## Calculated densities of states near the Fermi level for crystals of space group P4/nmm

This entry lists 7 crystals of space group P4/nmm together with their densities of states near the Fermi level, which I obtained from PBE calculations in Elk 10.4.9. I used structures relaxed with PBEsol as input for these calculations. I did not calculate the mean atomic mass. It comes from the chemical formula alone.

```
crystal,mean atomic mass (u),DOS within 0.2 eV of the Fermi level (states/eV per atom)
LiTi,27.40,0.869
TiCd,80.14,0.612
TiCu,55.71,0.603
TiAg,77.87,0.477
Cu2As,67.34,0.337
Cu2Sb,82.95,0.292
InBi,161.90,0.266
```

On the whole, the density of states near the Fermi level is lower where the mean atomic mass is higher. TiCd does not fit this: its mean atomic mass is higher than that of Cu2As (80.14 u against 67.34 u), yet its density of states near the Fermi level is higher (0.612 states/eV per atom against 0.337 states/eV per atom). The density of states near the Fermi level ranges from 0.266 states/eV per atom for InBi to 0.869 states/eV per atom for LiTi. For the 4 entries that contain titanium, the mean density of states near the Fermi level comes to 0.640 states/eV per atom, compared with 0.298 states/eV per atom for all others.